**Elastic constant C12, transverse speed of sound, longitudinal speed of sound and maximum zone-centre phonon frequency without LO shift of crystals that contain phosphorus**

This memo covers 9 crystals that contain phosphorus. For each one the table gives the elastic constant C12, transverse speed of sound, longitudinal speed of sound and maximum zone-centre phonon frequency without LO shift, calculated with PBE in Quantum ESPRESSO.

```
crystal	C12 (GPa)	transverse speed of sound (km/s)	longitudinal speed of sound (km/s)	max. phonon at Γ, no LO shift (cm⁻¹)
LiBeP (P4/nmm)	7.7	4.63	7.757	618.23
RbPb2PBr2 (P-6m2)	20.8	1.51	2.799	201.13
CsScPBr (R3m)	22.2	2.00	3.630	286.83
In3SbP2 (I-4m2)	24.1	2.25	4.110	288.69
KScPBr (R3m)	26.1	2.45	4.395	295.65
LaZnPO (P4/nmm)	38.1	2.64	4.720	437.23
LiCdPO4 (I-4)	42.2	2.39	4.815	969.91
AlGaInP3 (P3m1)	43.5	3.32	5.823	425.50
AlGa4P5 (I-4)	44.5	3.70	6.298	418.52
```

The data show a positive link between longitudinal speed of sound and maximum zone-centre phonon frequency without LO shift, although some crystals may not follow it. One exception is AlGa4P5: its longitudinal speed of sound is higher than that of LaZnPO (6.298 km/s against 4.720 km/s), yet its maximum zone-centre phonon frequency without LO shift is lower (418.52 cm⁻¹ against 437.23 cm⁻¹). Mean maximum zone-centre phonon frequency without LO shift: 261.20 cm⁻¹ for the 3 crystals that contain bromine, 526.35 cm⁻¹ for the others.